The table below lists the minimum direct gap and mean nearest-neighbour distance of 9 films with (001) faces that contain sulfur, calculated with LDA in VASP.

| crystal | crystal structure | film | minimum direct gap (eV) | mean nearest-neighbour distance (Å) |
|---|---|---|---|---|
| Ba2SrS3(001) | – | 9 Å, Ba at the surface | 1.7 | 2.9533 |
| SrS(001) | – | 9 Å, Sr at the surface | 2.2 | 2.9275 |
| SrPb2S3(001) | – | 9 Å, Pb at the surface | 1.0 | 2.8481 |
| PbS(001) | rock salt | 8.8 Å | 0.8 | 2.8315 |
| SrCa2S3(001) | – | 9 Å, Ca at the surface | 2.3 | 2.8256 |
| Sn2Pb3S5(001) | – | 15 Å, Sn at the surface | 0.5 | 2.7477 |
| CdS(001) | rock salt | 10.8 Å | 1.5 | 2.6283 |
| Mg2SO(001) | – | 8 Å, S at the surface | 1.1 | 2.1163 |
| Si5S2O8(001) | – | 9 Å, S at the surface | 2.8 | 1.6554 |

Sorting the entries by mean nearest-neighbour distance gives no recognizable pattern in the minimum direct gap. Split by whether they contain lead, the crystals give mean values of minimum direct gap of 0.8 eV for the 3 that do and 1.9 eV for those that do not.

For SrPb2S3(001) and SrCa2S3(001), the mean nearest-neighbour distance is nearly identical (2.8481 Å, 2.8256 Å), while the minimum direct gap is 1.0 eV and 2.3 eV respectively. For minimum direct gap, the extremes are Si5S2O8(001) with 2.8 eV and Sn2Pb3S5(001) with 0.5 eV.